The following table contains calculated values: the density, band gap and mean nearest-neighbour distance of 16 crystals of space group P4mm, obtained with RPBE in SIESTA. Of the quantities listed, only the mean atomic mass is obtained from the formula rather than from the calculations.

```
crystal	density (g/cm³)	band gap (eV)	mean nearest-neighbour distance (Å)	mean atomic mass (u)
ZrTiPb2O6	7.180	2.53	2.05	64.9
Ba2HfTiO6	6.832	2.36	2.17	59.7
ZrHfPb2O6	8.565	2.33	2.16	78.0
ZrSnPb2O6	7.944	2.29	2.18	72.0
BaSrTi2O6	5.194	1.78	2.08	41.7
BaTiO3	5.551	1.75	2.10	46.6
Mg2ZnCdO4	5.300	0.75	2.15	36.3
Mg2ZnCdSe4	5.042	0.37	2.77	67.8
Al10Co2Cu2Ir	4.760	0.00	2.51	47.1
AlCuIrRu	11.611	0.00	2.58	96.0
Al2NiRu	6.771	0.00	2.56	53.4
TiCuRuW	11.122	0.00	2.63	99.1
TiNiCuW	10.449	0.00	2.57	88.5
ZrRuPb2O6	8.310	0.00	2.16	70.3
TiCuIrW	13.549	0.00	2.62	121.9
TiCuPtW	13.324	0.00	2.66	122.6
```

The mean nearest-neighbour distance ranges from 2.05 Å for ZrTiPb2O6 to 2.77 Å for Mg2ZnCdSe4. As the mean nearest-neighbour distance increases, the mean atomic mass mostly increases too. Al2NiRu and ZrHfPb2O6 form an exception: with mean nearest-neighbour distance values of 2.56 Å and 2.16 Å, the mean atomic mass of Al2NiRu (53.4 u) is lower than that of ZrHfPb2O6 (78.0 u). Although the mean nearest-neighbour distance is almost equal for ZrHfPb2O6 (2.16 Å) and Mg2ZnCdO4 (2.15 Å), the mean atomic mass differs markedly, at 78.0 u against 36.3 u.

Calculations of this kind do not show whether all of these crystals can be made, and some of them exist only on paper.